Crystals of space group P4/mmm that contain nitrogen compared by density of states near the Fermi level and Fermi velocity

This table collects 11 crystals of space group P4/mmm that contain nitrogen together with their density of states near the Fermi level and Fermi velocity. The values come from calculations with PBEsol, run in GPAW 26.7.0. You do not need a calculation for the mean atomic mass: it comes straight from the formula.

| crystal | DOS within 0.2 eV of the Fermi level (states/eV per atom) | mean atomic mass (u) | mean Fermi velocity (×10⁵ m/s) |
|---|---|---|---|
| WMoN2 | 0.663 | 77.0 | 5.7 |
| HfWN2 | 0.502 | 97.6 | 6.2 |
| VWN2 | 0.751 | 65.7 | 4.4 |
| In2SbN | 0.572 | 91.4 | 5.4 |
| TiMoCN | 0.508 | 42.5 | 6.1 |
| Ta2CN | 0.363 | 97.0 | 9.7 |
| CeHfN2 | 0.698 | 86.7 | 4.1 |
| NbVN2 | 0.710 | 43.0 | 4.8 |
| TiVN2 | 0.631 | 31.7 | 5.2 |
| TiTaN2 | 0.442 | 64.2 | 8.1 |
| TaNbN2 | 0.395 | 75.5 | 8.8 |

The Fermi velocity runs from 4.1 ×10⁵ m/s for CeHfN2 up to 9.7 ×10⁵ m/s for Ta2CN. There is a tendency here: a higher Fermi velocity usually goes along with a lower density of states near the Fermi level. The trend is not followed by WMoN2 and In2SbN. The Fermi velocity of WMoN2 is higher (5.7 ×10⁵ m/s, against 5.4 ×10⁵ m/s for In2SbN), while the density of states near the Fermi level of WMoN2, at 0.663 states/eV per atom, is higher than the 0.572 states/eV per atom of In2SbN.